The table below lists effective electron mass and band gap for 14 crystals of four elements. All values were calculated with GLLB-SC in GPAW. Before these calculations, the structures were relaxed with r2SCAN.

| crystal | electron mass (mₑ) | band gap (eV) |
|---|---|---|
| BaZr2PbO6 (P4/mmm) | 0.79 | 6.03 |
| Li5PS4Cl2 (Amm2) | 1.21 | 4.73 |
| ZrTi2GeO8 (Cm) | 1.54 | 4.73 |
| HfTi2SiO8 (Pm) | 1.53 | 3.76 |
| BaSn2PbO6 (P4/mmm) | 0.29 | 3.36 |
| Bi4SeS3I4 (Pm) | 0.42 | 3.07 |
| Bi2SeSI2 (Pmc2_1) | 0.39 | 2.87 |
| Bi4Se3SI4 (Pm) | 0.39 | 2.86 |
| Mg3Zn3Cd2Te8 (Cmm2) | 0.15 | 2.45 |
| MgZnTeSe (P3m1) | 0.14 | 1.20 |
| MgCdHgSe3 (P3m1) | 0.09 | 1.00 |
| Ge4SnTe4Se (Cm) | 0.26 | 0.78 |
| Zn3HgTe2Se2 (Cm) | 0.07 | 0.75 |
| Zn2BeHg3Te6 (Cm) | 0.04 | 0.54 |

Sorting by band gap roughly sorts by effective electron mass too. A larger band gap mostly means a larger effective electron mass. BaZr2PbO6 and HfTi2SiO8 do not fit. With 6.03 eV against 3.76 eV, BaZr2PbO6 has the larger band gap. Its effective electron mass, 0.79 mₑ, is nonetheless smaller than that of HfTi2SiO8, 1.53 mₑ.